The maximum shift of a host atom, maximum atomic spin moment and outward shift of the neighbours of 12 point defects in crystals that contain titanium were computed with PBE. VASP was used for all runs, and the table shows the results.

```json
[
  {"crystal": "Ba2ZrTiO6", "crystal structure": "Fm-3m", "defect": "Ba vacancy, cell of 29 atoms", "max. shift of a host atom (Å)": 0.09, "max. spin moment of an atom (μB)": 0.13, "mean outward shift of neighbours (Å)": 0.047},
  {"crystal": "Mg2TiSiO6", "crystal structure": "R3", "defect": "Mg-on-Ti antisite, cell of 40 atoms", "max. shift of a host atom (Å)": 0.11, "max. spin moment of an atom (μB)": 0.21, "mean outward shift of neighbours (Å)": 0.083},
  {"crystal": "Mg2TiGeO6", "crystal structure": "R3", "defect": "Mg-on-Ge antisite, cell of 40 atoms", "max. shift of a host atom (Å)": 0.17, "max. spin moment of an atom (μB)": 0.22, "mean outward shift of neighbours (Å)": 0.134},
  {"crystal": "Sr2HfTiO6", "crystal structure": "I4/m", "defect": "Hf vacancy, cell of 39 atoms", "max. shift of a host atom (Å)": 0.21, "max. spin moment of an atom (μB)": 0.34, "mean outward shift of neighbours (Å)": 0.082},
  {"crystal": "TiSiC2", "crystal structure": "R3m", "defect": "Ti vacancy, cell of 27 atoms", "max. shift of a host atom (Å)": 0.21, "max. spin moment of an atom (μB)": 0.35, "mean outward shift of neighbours (Å)": 0.076},
  {"crystal": "Ba2HfTiO6", "crystal structure": "P4mm", "defect": "O vacancy (next to 1 Ti), cell of 29 atoms", "max. shift of a host atom (Å)": 0.39, "max. spin moment of an atom (μB)": 0.43, "mean outward shift of neighbours (Å)": 0.393},
  {"crystal": "Ba2SrTi3O9", "crystal structure": "Pmm2", "defect": "Ti vacancy (site 2 of 2), cell of 29 atoms", "max. shift of a host atom (Å)": 0.30, "max. spin moment of an atom (μB)": 0.48, "mean outward shift of neighbours (Å)": 0.183},
  {"crystal": "Ba2TiO4", "crystal structure": "I4/mmm", "defect": "Ti vacancy, cell of 34 atoms", "max. shift of a host atom (Å)": 0.46, "max. spin moment of an atom (μB)": 0.49, "mean outward shift of neighbours (Å)": 0.266},
  {"crystal": "SrTiO3", "crystal structure": "Amm2", "defect": "Ti vacancy, cell of 29 atoms", "max. shift of a host atom (Å)": 0.26, "max. spin moment of an atom (μB)": 0.55, "mean outward shift of neighbours (Å)": 0.123},
  {"crystal": "ZrHfTi2O8", "crystal structure": "I-4m2", "defect": "Ti vacancy (site 2 of 2), cell of 35 atoms", "max. shift of a host atom (Å)": 0.33, "max. spin moment of an atom (μB)": 0.61, "mean outward shift of neighbours (Å)": 0.227},
  {"crystal": "KLaTi2O6", "crystal structure": "Amm2", "defect": "Ti vacancy (site 2 of 2), cell of 29 atoms", "max. shift of a host atom (Å)": 0.33, "max. spin moment of an atom (μB)": 0.69, "mean outward shift of neighbours (Å)": 0.149},
  {"crystal": "HfTiO4", "crystal structure": "Pmn2_1", "defect": "Hf vacancy, cell of 23 atoms", "max. shift of a host atom (Å)": 0.90, "max. spin moment of an atom (μB)": 0.82, "mean outward shift of neighbours (Å)": 0.344}
]
```

The maximum atomic spin moment is largest for the Hf vacancy in HfTiO4 (0.82 μB) and smallest for the Ba vacancy in Ba2ZrTiO6 (0.13 μB). In general, a larger maximum shift of a host atom goes with a larger maximum atomic spin moment. An exception to the trend: the O vacancy in Ba2HfTiO6 has a larger maximum shift of a host atom than the Ti vacancy in SrTiO3 (0.39 Å against 0.26 Å), but a smaller maximum atomic spin moment (0.43 μB against 0.55 μB).